Crystals that contain antimony: volume per atom and density

In VASP, with PBEsol, the volume per atom and density were calculated for 11 crystals that contain antimony, and the table reports the results. The column of mean atomic mass needs no calculation, since it follows from the formula.

```
crystal             volume per atom (Å³)  density (g/cm³)  mean atomic mass (u)
Be2Sb3P (Cm)                        19.8             5.79                 69.05
Cu3SbS4 (I-42m)                     19.0             4.81                 55.08
NiSb (zinc blende)                  22.3             6.72                 90.23
ReSb (zinc blende)                  26.3             9.71                153.99
GaSb3 (Cu3Au type)                  25.1             7.20                108.75
SbS2 (P6_3/mmc)                     21.6             4.75                 61.96
NbHg2Sb3 (Cmmm)                     26.0             9.15                143.23
Mg9BiSb5 (P31m)                     26.1             4.40                 69.10
YSb (rock salt)                     28.6             6.11                105.33
Tl2SbP3 (R-3m)                      21.2             8.14                103.91
SbAsH6 (R-3m)                       13.1             3.20                 25.34
```

The largest volume per atom in the table belongs to YSb (28.6 Å³), the smallest to SbAsH6 (13.1 Å³). Where the mean atomic mass is higher, the volume per atom is usually larger too. The tendency does not hold for GaSb3 and Mg9BiSb5. Of the two, GaSb3 has the higher mean atomic mass (108.75 u against 69.10 u), while its volume per atom is smaller: 25.1 Å³ against 26.1 Å³. A further case runs counter to this pattern. Of the two, NbHg2Sb3 has the higher mean atomic mass (143.23 u, against 105.33 u for YSb), and still its volume per atom is smaller, with 26.0 Å³ compared with 28.6 Å³. Although the mean atomic mass of Be2Sb3P (69.05 u) is close to that of Mg9BiSb5 (69.10 u), the volumes per atom are clearly apart, 19.8 Å³ and 26.1 Å³.